Results for crystals that contain tellurium: formation energy and electronic permittivity

The following table holds calculated values of the formation energy and electronic permittivity for 7 crystals that contain tellurium. The calculations were done with PBEsol in the unnamed plane-wave code.

| crystal | structure | formation energy (eV/atom) | electronic relative permittivity |
|---|---|---|---|
| LiTaTeO6 | Imma | −1.883 | 3.927 |
| BaSrTe4O12 | Amm2 | −1.574 | 4.666 |
| K3NaTe2O8 | P-3m1 | −1.400 | 2.776 |
| Li2YSbTeSe3 | Pm | −1.084 | 10.745 |
| Mg4Te3Se | Pm | −0.914 | 5.463 |
| AlGaTeS2 | Cc | −0.718 | 6.439 |
| Ga4Te2SeS3 | Cm | −0.549 | 6.988 |

The formation energy and the electronic permittivity broadly rise together: the crystals with a higher formation energy mostly have a higher electronic permittivity. Against this tendency, AlGaTeS2 has a higher formation energy than Li2YSbTeSe3 (−0.718 eV/atom against −1.084 eV/atom) and still a lower electronic permittivity (6.439 against 10.745). The mean formation energy is −1.619 eV/atom among the 3 crystals that contain oxygen and −0.816 eV/atom among the others.

Calculations of this kind do not show whether all of these crystals can be made, and some of them exist only on paper.